### Crystals that contain germanium, calculated band gaps

For 9 crystals that contain germanium, the band gaps were calculated with WC, using ABINIT 10.8.3. The values are given in the table below. All calculations were performed on structures previously relaxed with PBE. It should be noted that the mean atomic mass is taken from the formula rather than from the calculations.

| crystal | structure | mean atomic mass (u) | band gap (eV) |
|---|---|---|---|
| Si3GeO8 | C2 | 23.74 | 4.7 |
| Si2GeO6 | C2 | 24.98 | 4.5 |
| GeSnO4 | P-42_1m | 42.56 | 0.6 |
| GeSnO4 | I-4m2 | 42.56 | 0.9 |
| HfGe2SnO8 | C222 | 47.54 | 1.8 |
| HfGeO4 | I-4m2 | 52.52 | 2.7 |
| HfGeO4 | P-4m2 | 52.52 | 0.9 |
| TaGePbBiO6 | F-43m | 76.58 | 0.0 |
| GeTe4C | C2 | 99.17 | 0.3 |

The band gap ranges from 0.0 eV for TaGePbBiO6 to 4.7 eV for Si3GeO8. Crystals with a larger band gap mostly have a lower mean atomic mass. An exception is found in HfGeO4 (I-4m2) and GeSnO4 (P-42_1m): HfGeO4 (I-4m2) has the larger band gap of the two (2.7 eV against 0.6 eV), yet its mean atomic mass is higher than that of GeSnO4 (P-42_1m) (52.52 u against 42.56 u).